For 6 films that contain fluorine I computed the maximum atomic spin moment and surface energy with PBE. The calculations were carried out in GPAW, and the table summarizes the results.

<table>
<tr><th>crystal</th><th>crystal structure</th><th>film</th><th>max. spin moment of an atom (μB)</th><th>surface energy (J/m²)</th></tr>
<tr><td>Cs2TlFeF6(110)</td><td>Fm-3m</td><td>9.9 Å</td><td>4.119</td><td>0.218</td></tr>
<tr><td>NaMnF4(001)</td><td>P2_1/c</td><td>5.6 Å</td><td>3.590</td><td>0.231</td></tr>
<tr><td>NaFeF3(110)</td><td>Cmcm</td><td>12.1 Å</td><td>3.576</td><td>0.427</td></tr>
<tr><td>CoNiF4(010)</td><td>Cmmm</td><td>13.3 Å</td><td>2.719</td><td>0.461</td></tr>
<tr><td>Rb2KCrF6(110)</td><td>Fm-3m</td><td>6.3 Å</td><td>2.704</td><td>0.306</td></tr>
<tr><td>MgNiF4(100)</td><td>Cmmm</td><td>6.6 Å</td><td>1.694</td><td>0.502</td></tr>
</table>

As a rule, though not without exception, a crystal with a larger maximum atomic spin moment has a lower surface energy here. I find a departure from this tendency in NaFeF3(110) and Rb2KCrF6(110). The maximum atomic spin moment is 3.576 μB for NaFeF3(110) and 2.704 μB for Rb2KCrF6(110), so it is larger for NaFeF3(110), yet the surface energy of NaFeF3(110), 0.427 J/m², is higher than the 0.306 J/m² of Rb2KCrF6(110).